Computed density of states near the Fermi level and defect formation energy of carbon interstitials

Below are 17 carbon interstitials. Their density of states near the Fermi level and defect formation energy come from calculations with PBEsol, run in the unnamed plane-wave code.

```
crystal    crystal structure                                                                      defect  DOS within 0.4 eV of the Fermi level (states/eV per atom)  defect formation energy (eV)
ZrHf2NbN4               Cmmm                                            C interstitial, cell of 33 atoms                                                       0.32                         6.922
Ti5NbN6                 C2/m                                            C interstitial, cell of 37 atoms                                                       0.39                         5.380
TiTaCN                   R3m                                            C interstitial, cell of 29 atoms                                                       0.34                         4.909
ZrVN2                  P-3m1  C interstitial, −4.5% biaxial strain in the (0001) plane, cell of 37 atoms                                                       0.48                         4.329
CoTe2                   Pnnm                                            C interstitial, cell of 25 atoms                                                       0.68                         4.058
ZrTaC2                  C2/m                                            C interstitial, cell of 33 atoms                                                       0.25                         3.987
RuO2                  rutile                                            C interstitial, cell of 25 atoms                                                       0.49                         3.321
TaNb3V2C6               C2/m                                            C interstitial, cell of 37 atoms                                                       0.41                         3.177
CoNi2S4               spinel                                            C interstitial, cell of 29 atoms                                                       0.56                         3.098
PaN                rock salt                                            C interstitial, cell of 33 atoms                                                       0.88                         3.010
CaFe2As2              I4/mmm                                            C interstitial, cell of 26 atoms                                                       0.65                         2.261
WMo8                  I4/mmm                                            C interstitial, cell of 28 atoms                                                       0.68                         1.683
ZrAl3                 I4/mmm                                            C interstitial, cell of 41 atoms                                                       0.28                         1.407
Al7Ni                 I4/mmm                                            C interstitial, cell of 33 atoms                                                       0.35                         1.369
Si5C3                   P3m1                                            C interstitial, cell of 33 atoms                                                       0.14                         1.088
TiMo6                   C2/m                                            C interstitial, cell of 29 atoms                                                       0.62                         0.782
Ti4TaC4                 I4/m                                            C interstitial, cell of 37 atoms                                                       0.30                        −2.280
```

The highest defect formation energy in this set belongs to the C interstitial in ZrHf2NbN4, and the lowest defect formation energy belongs to the C interstitial in Ti4TaC4. Their values are 6.922 eV and −2.280 eV. The defect formation energy and the density of states near the Fermi level show no clear relation in this table. Averaged over the 5 crystals that contain nitrogen, the defect formation energy is 4.910 eV. Averaged over all other crystals, it is 1.996 eV. A useful pair is the C interstitial in CoTe2 and the C interstitial in ZrTaC2. Their defect formation energy is almost equal (4.058 eV and 3.987 eV), but the density of states near the Fermi level is 0.68 states/eV per atom for the C interstitial in CoTe2 and 0.25 states/eV per atom for the C interstitial in ZrTaC2. The defects are neutral. Their energies are for atoms exchanged with the pure elements.